**Crystals of space group P4/nmm that contain nitrogen: volume per atom and density of states near the Fermi level**

What follows are the calculated volume per atom and density of states near the Fermi level of 13 crystals of space group P4/nmm that contain nitrogen. The method was PBE, and the program was VASP 6.6.1. Volumes calculated with PBE tend to be a little larger than measured. As a result, its densities are slightly too low.

```
crystal,volume per atom (Å³),DOS within 0.2 eV of the Fermi level (states/eV per atom)
AlMoN,12.4,0.437
TiTaN,12.8,0.967
LaNiBN,13.1,0.454
ZrTaN,14.9,0.674
VWN,11.2,0.433
LaMgBN,15.9,0.342
NbCrN,11.2,0.385
HfTaN,14.6,0.473
Ta2CN,11.0,0.359
CrMoN,10.7,0.560
NbRuN,12.9,0.773
ZrWN,14.6,0.916
HfNbN,14.2,0.520
```

At the top of the volume per atom scale sits LaMgBN, with 15.9 Å³. At the bottom sits CrMoN, with 10.7 Å³. In this table, the density of states near the Fermi level and the volume per atom show no clear relation. Moving one element down its group yields the series TiTaN 12.8 Å³, ZrTaN 14.9 Å³, HfTaN 14.6 Å³. The volume per atom changes direction somewhere along it.